Below are shear modulus and elastic constant C33 of 8 crystals that contain oxygen. All values come from MACE-MPA-0 calculations run in MACE.

| crystal | structure | shear modulus (GPa) | C33 (GPa) |
|---|---|---|---|
| BaSrCa2Sb2O | I4mm | 27.6 | 77.82 |
| MgHg3S3O | P3m1 | 12.7 | 89.09 |
| RhBiSO2 | P4mm | 21.0 | 117.06 |
| Zn2AgBO4 | I-42m | 49.7 | 142.98 |
| Sc2SeO2 | I4/mmm | 30.0 | 144.84 |
| TiMn3O6 | R3 | 53.3 | 242.61 |
| Sr2ZrSnO6 | P4/mmm | 83.6 | 280.54 |
| Sc2AgAuO4 | P-6m2 | 35.8 | 282.91 |

- The shear modulus is highest for Sr2ZrSnO6 and lowest for MgHg3S3O, at 83.6 GPa and 12.7 GPa.
- Where the shear modulus is higher, the elastic constant C33 is higher in most cases.
- Not every pair follows this. For TiMn3O6 the shear modulus is 53.3 GPa, for Sc2AgAuO4 it is 35.8 GPa, yet the elastic constant C33 of TiMn3O6, at 242.61 GPa, is lower than the 282.91 GPa of Sc2AgAuO4.

Calculations like these leave open whether each crystal can be made. A few have never existed outside of paper.